The following 12 crystals that contain magnesium are listed with their effective electron mass and band gap, as calculated in Quantum ESPRESSO with PBE. Mean atomic mass: from the formula, not from the calculations.

| crystal | structure | electron mass (mₑ) | mean atomic mass (u) | band gap (eV) |
|---|---|---|---|---|
| BaMgSe2 | R-3m | 0.44 | 79.9 | 1.849 |
| MgAl2Se4 | spinel | 0.37 | 56.3 | 1.753 |
| Mg3Cd3P4 | P-42m | 0.06 | 53.4 | 0.303 |
| Mg3PbS4 | R3m | 0.81 | 51.0 | 1.580 |
| CaMg2As2 | P-3m1 | 0.37 | 47.7 | 1.255 |
| MgZnCd2O4 | P3m1 | 0.11 | 47.3 | 0.390 |
| KMgZn3AsO3 | Amm2 | 0.08 | 42.5 | 0.451 |
| MgCdO2 | Cm | 0.22 | 42.2 | 1.050 |
| MgZn3CdO5 | Cm | 0.16 | 41.3 | 0.762 |
| Mg2Zn3O5 | R-3m | 0.25 | 32.5 | 1.689 |
| MgZnSi2O6 | R3 | 0.38 | 24.2 | 4.370 |
| CaLi2MgP2O8 | P-3 | 0.50 | 19.2 | 5.633 |

The effective electron mass of Mg3PbS4, 0.81 mₑ, is the largest in the table. That of Mg3Cd3P4, 0.06 mₑ, is the smallest. In most cases, the larger the effective electron mass, the larger the band gap. Against the tendency: effective electron mass 0.81 mₑ for Mg3PbS4 and 0.38 mₑ for MgZnSi2O6, band gap 1.580 eV and 4.370 eV. The band gap of Mg3PbS4 is thus smaller despite its larger effective electron mass. Of the crystals listed, 4 contain cadmium. Their mean effective electron mass is 0.14 mₑ, against 0.40 mₑ for the others. PBE usually gives band gaps below measured values.